**Reading a table of phosphorus-doped crystals: change in volume per atom and substitution energy**

The change in volume per atom and substitution energy of 17 phosphorus-doped crystals appear in the table that follows. They come from calculations with PET-MAD-S 1.6, carried out in UPET.

| crystal | crystal structure | defect | change in volume (%) | substitution energy (eV) |
|---|---|---|---|---|
| NbN | WC type | P-doped, cell of 36 atoms | 2.6 | 2.870 |
| Pb3SeS2 | I4/mmm | P-doped, cell of 30 atoms | -0.2 | 1.527 |
| PbSe | rock salt | P-doped, cell of 32 atoms | -0.9 | 1.475 |
| Cd2TeS | P-4m2 | P-doped, cell of 32 atoms | -2.0 | 1.179 |
| Hf2Ti4C3N3 | Cm | P-doped, cell of 24 atoms | 3.6 | 1.150 |
| Nb4WCN4 | P3m1 | P-doped, cell of 40 atoms | 2.1 | 1.036 |
| Si4GeC3 | P-43m | P-doped, cell of 64 atoms | -0.2 | 0.912 |
| SnTe | rock salt | P-doped, cell of 32 atoms | -1.5 | 0.863 |
| Si4SnC5 | Cm | P-doped, cell of 30 atoms | 3.4 | 0.739 |
| Hf3NbC4 | R-3m | P-doped, cell of 32 atoms | 2.6 | 0.633 |
| Mn2B | I4/mcm | P-doped, cell of 24 atoms | 2.3 | 0.520 |
| Si2Ge7Sn | R3m | P-doped, cell of 30 atoms | -0.2 | 0.460 |
| Si5GeSn2 | R3m | P-doped, cell of 48 atoms | -0.1 | 0.376 |
| Si7Sn | P-43m | P-doped, cell of 32 atoms | -0.6 | 0.140 |
| Al2SbAs | P-4m2 | P-doped, cell of 32 atoms | -0.7 | -0.060 |
| Ge3Sn | P3m1 | P-doped, cell of 36 atoms | -0.3 | -0.100 |
| Ba2Ag2CS | P-6m2 | P-doped, cell of 24 atoms | 2.8 | -4.703 |

Looking down the change in volume per atom column, the values run from -2.0 % for P-doped Cd2TeS up to 3.6 % for P-doped Hf2Ti4C3N3. Knowing the substitution energy of a crystal in this table tells us little about its change in volume per atom. Averaged over the 6 crystals that contain carbon, the change in volume per atom comes to 2.4 %, compared with -0.1 % for the rest. The defects considered carry no charge, and the energies assume that atoms are exchanged with the pure elements.